**Band gaps computed for crystals that contain arsenic**

For 16 crystals that contain arsenic, band gaps were calculated with G0W0@PBEsol using VASP. The results are given below. Prior to these calculations, all structures were relaxed with r2SCAN. Unlike the other quantities, the mean atomic mass requires no calculation of the crystal. It is fixed by the formula.

\begin{tabular}{lrr}
\hline
crystal & band gap (eV) & mean atomic mass (u) \\
\hline
Al2SbAs (P-4m2) & 1.20 & 62.7 \\
Al3GaSbAs3 (R3m) & 1.14 & 62.1 \\
GaAlAs2 (P-4m2) & 1.76 & 61.6 \\
AlInAs2 (P3m1) & 1.19 & 72.9 \\
Al3SbAs2 (Cm) & 1.62 & 58.8 \\
AlInSbAs (Pmm2) & 0.63 & 84.6 \\
Al2Ga4As3P3 (P1) & 1.97 & 54.2 \\
Ga2AsP (P-4m2) & 1.65 & 61.3 \\
AlGa2As3 (I-4m2) & 1.68 & 65.2 \\
Mg4AsCl5 (P-62m) & 4.37 & 34.9 \\
AlGaAsP (R3m) & 2.05 & 50.7 \\
Ag3AsS4 (I-42m) & 1.16 & 65.8 \\
KSnAs (P6\_3mc) & 0.50 & 77.6 \\
AlInBAs3 (Cm) & 0.90 & 62.9 \\
Na3AsS4 (I-42m) & 4.22 & 34.0 \\
Ga2In2AsP3 (Amm2) & 1.16 & 67.1 \\
\hline
\end{tabular}

A higher mean atomic mass is mostly accompanied by a smaller band gap. The tendency does not hold for AlInAs2 compared with AlInBAs3. Although the mean atomic mass of AlInAs2 is higher (72.9 u against 62.9 u), its band gap, 1.19 eV, is larger than the 0.90 eV of AlInBAs3. AlGa2As3 and Al3GaSbAs3 also run counter to the tendency. Of the two, AlGa2As3 has the higher mean atomic mass (65.2 u versus 62.1 u), while its band gap is larger (1.68 eV versus 1.14 eV).